Listed below are 16 crystals of space group R3m with their Young's modulus, elastic constant C13 and elastic constant C33, each worked out in UPET with PET-OMat-S.

```
crystal,Young's modulus (GPa),C13 (GPa),C33 (GPa)
CoNiMoSi3,169,140.12,260.8
HfTi3C3N,413,138.61,462.8
Sc4AlIn2N7,282,90.42,377.7
LiFe3Co3Si4,215,89.99,339.7
Zr3CN,224,80.91,308.5
Al5NiCu,79,75.79,155.5
Zn2CuAuGe2,45,73.57,121.8
ZnPtP2,28,64.06,108.7
AlGa2B2P5,152,51.87,233.7
Si3Ge2Sn2C3,149,50.33,234.7
Ga4Sb2PN,32,39.23,119.6
Ge2Sn3C9,109,36.59,195.6
GaInSb2,52,20.80,75.8
CdTe,35,20.47,59.0
SiGeSn3,68,20.13,93.2
LiInS2,39,14.34,45.3
```

The elastic constant C13 ranges from 14.34 GPa for LiInS2 up to 140.12 GPa for CoNiMoSi3. On the whole, crystals with a higher elastic constant C13 also have a higher elastic constant C33, though not every pair follows this. Not all crystals follow this pattern. The elastic constant C13 is higher for ZnPtP2 (64.06 GPa) than for Ge2Sn3C9 (36.59 GPa), whereas the elastic constant C33 of ZnPtP2 (108.7 GPa) is lower than that of Ge2Sn3C9 (195.6 GPa). Al5NiCu is a further exception. Its elastic constant C13 is higher than that of Si3Ge2Sn2C3 (75.79 GPa against 50.33 GPa), yet its elastic constant C33 is lower than that of Si3Ge2Sn2C3 (155.5 GPa against 234.7 GPa). With elastic constant C13 values of 140.12 GPa and 138.61 GPa, CoNiMoSi3 and HfTi3C3N are hard to tell apart, but their elastic constant C33 of 260.8 GPa and 462.8 GPa sets them clearly apart.